# A table of work function and density of states near the Fermi level for films with (010) faces

In this section we turn to 14 films with (010) faces, whose work function and density of states near the Fermi level were calculated with PBEsol using VASP and are set out in the table below. Before these calculations were made, the structures had been relaxed with a different method, PBE.

```
crystal,crystal structure,film,work function (eV),DOS within 0.2 eV of the Fermi level (states/eV per atom)
CoPdAs(010),Pnma,7.4 Å,4.7,0.73
Si3Sn3S2O10(010),–,"10 Å, S at the surface",5.5,0.09
Fe3Co(010),Cmmm,8.1 Å,4.9,0.91
BaNi2As2(010),C2/m,8.4 Å,3.9,0.72
YGe(010),Cmcm,10.8 Å,2.6,0.53
Ta3CN2(010),Amm2,18.5 Å,4.5,0.35
Ti2CrN3(010),Immm,4.2 Å,3.4,0.43
ZrTiGe2(010),Amm2,7.7 Å,3.8,0.80
NiPdSi2(010),Pmc2_1,17.8 Å,4.4,0.42
TiVSi4(010),P2/c,16.9 Å,3.9,0.64
TiPtSi2(010),Pmn2_1,11.3 Å,4.0,0.76
NbW(010),Cmme,9.2 Å,4.7,0.93
ZrTi3N4(010),C2/m,7.7 Å,3.0,0.53
Ca6MgAu(010),C2/m,8.7 Å,2.8,1.00
```

In this table the work function does not follow the density of states near the Fermi level in any evident manner. The densities of states near the Fermi level range from 0.09 states/eV per atom for Si3Sn3S2O10(010) up to 1.00 states/eV per atom for Ca6MgAu(010).